The table lists the density, mean nearest-neighbour distance and minimum direct gap of 17 crystals that contain silicon, calculated with MS2 in GPAW.

| crystal | density (g/cm³) | mean nearest-neighbour distance (Å) | minimum direct gap (eV) |
|---|---|---|---|
| SiGeO4 (F-43m) | 2.38 | 1.63 | 4.47 |
| Si3N4 (Fd-3m) | 4.00 | 1.81 | 3.84 |
| SnSiO4 (Cmmm) | 5.88 | 1.84 | 2.68 |
| SiGe2SnO8 (P-1) | 6.02 | 1.85 | 2.22 |
| K2SiF6 (Fm-3m) | 2.78 | 1.97 | 8.09 |
| Si3Ge (P-4m2) | 3.14 | 2.37 | 1.08 |
| SiGe (Pmna) | 3.91 | 2.38 | 0.89 |
| Si5Sn (P3m1) | 3.23 | 2.38 | 0.96 |
| SiGe (Pmma) | 3.92 | 2.38 | 0.95 |
| SiGe (P-3m1) | 3.92 | 2.40 | 0.57 |
| SiGe (wurtzite) | 3.91 | 2.40 | 1.00 |
| SiGe (zinc blende) | 3.91 | 2.40 | 2.52 |
| Si3Ge4Sn (Amm2) | 4.46 | 2.43 | 0.50 |
| Si5Ge3Sn4 (Cm) | 4.33 | 2.47 | 0.49 |
| SiSn (P-6m2) | 4.52 | 2.48 | 0.58 |
| Ca3SiO (Pm-3m) | 2.62 | 2.55 | 0.34 |
| SiGeSn2 (P-4m2) | 5.06 | 2.61 | 0.42 |

K2SiF6 has the largest minimum direct gap in the table (8.09 eV), and Ca3SiO the smallest minimum direct gap (0.34 eV). Crystals with a larger minimum direct gap tend to have a smaller mean nearest-neighbour distance. SiGe (wurtzite) and SiGe (Pmna) depart from this tendency. SiGe (wurtzite) has the larger minimum direct gap (1.00 eV against 0.89 eV), yet its mean nearest-neighbour distance (2.40 Å) is larger than that of SiGe (Pmna) (2.38 Å).